## Formation energy, Young's modulus and maximum zone-centre phonon frequency without LO shift of crystals of space group Imm2 from calculation

The following table reports calculated formation energy, Young's modulus and maximum zone-centre phonon frequency without LO shift for 16 crystals of space group Imm2, obtained with MACE-MPA-0 in MACE 0.3.16.

| crystal | formation energy (eV/atom) | Young's modulus (GPa) | max. phonon at Γ, no LO shift (cm⁻¹) |
|---|---|---|---|
| GeSnPb4C4 | 1.088 | 37.6 | 427.9 |
| ZnCdHgTe3 | −0.382 | 39.4 | 156.6 |
| CdHg2S3 | −0.304 | 40.9 | 253.6 |
| MnZn2Te3 | −0.376 | 45.2 | 181.1 |
| SrZn2Si2 | −0.235 | 62.0 | 290.0 |
| AlCuAg | −0.104 | 62.8 | 230.4 |
| AlGa2SbAs2 | −0.293 | 73.1 | 316.4 |
| Sr6GeSnO2 | −1.516 | 78.2 | 294.6 |
| AlGaIn2O6 | −2.118 | 101.4 | 729.8 |
| Al2CoPt | −0.758 | 152.6 | 331.9 |
| Ta4Al7Co | −0.231 | 160.9 | 343.0 |
| CoNiMoSi6 | −0.268 | 184.9 | 361.1 |
| VSi4C5 | −0.111 | 263.3 | 764.1 |
| Ti3Nb2C2N3 | −1.197 | 400.4 | 624.1 |
| NbMoN2 | −0.696 | 409.4 | 583.6 |
| TiTaNbC3 | −0.739 | 515.6 | 660.5 |

Values of the maximum zone-centre phonon frequency without LO shift span the interval between 156.6 cm⁻¹, found for ZnCdHgTe3, and 764.1 cm⁻¹, found for VSi4C5. The Young's modulus and the maximum zone-centre phonon frequency without LO shift are positively correlated: where the Young's modulus is higher, the maximum zone-centre phonon frequency without LO shift is usually higher too. Comparing AlCuAg and GeSnPb4C4 shows a deviation from this behaviour, since AlCuAg combines a higher Young's modulus (62.8 GPa against 37.6 GPa) with a maximum zone-centre phonon frequency without LO shift that is lower (230.4 cm⁻¹ against 427.9 cm⁻¹). The mean maximum zone-centre phonon frequency without LO shift is 619.1 cm⁻¹ among the 4 crystals that contain carbon and 339.3 cm⁻¹ among the remaining ones.

Not every crystal treated here is necessarily one that can be made, since calculations of this kind do not show this, and some exist only on paper.